Degree of spin polarisation near the Fermi level and density of states near the Fermi level across crystals of three elements

What follows are the calculated degree of spin polarisation near the Fermi level and density of states near the Fermi level of 14 crystals of three elements. The method was r2SCAN+rVV10, and the program was VASP. A separate method, PBEsol, was used to relax the structures first.

```
crystal            degree of spin polarisation (%)  DOS within 0.2 eV of the Fermi level (states/eV per atom)
Fe2AsBr (P-6m2)                              49.23                                                        1.2
AlFe2B2 (Cmmm)                               37.35                                                        0.2
HfCrN2 (P-6m2)                               57.97                                                        0.3
CoNiRu2 (Pmmm)                                8.69                                                        1.1
NbCr4N5 (Immm)                               16.72                                                        0.2
CrWN2 (P-6m2)                                82.76                                                        0.6
Hf5Co4Ni (P4/mmm)                            13.72                                                        0.6
CoCu2Ag (Pmm2)                               65.38                                                        0.9
Co2Rh2Ru (I4/mmm)                            30.89                                                        1.0
La2CoO4 (I4/mmm)                             36.18                                                        0.2
NbVSe4 (Cmmm)                                55.47                                                        0.5
Li2VSe2 (P-4m2)                              99.80                                                        0.3
GdOs2Si2 (I4/mmm)                            11.84                                                        0.5
Co2NiPt (I4/mmm)                             63.25                                                        0.7
```

The density of states near the Fermi level and the degree of spin polarisation near the Fermi level do not follow each other in any obvious way. Of all the crystals here, Li2VSe2 has the highest degree of spin polarisation near the Fermi level, at 99.80 %. CoNiRu2 has the lowest, at 8.69 %.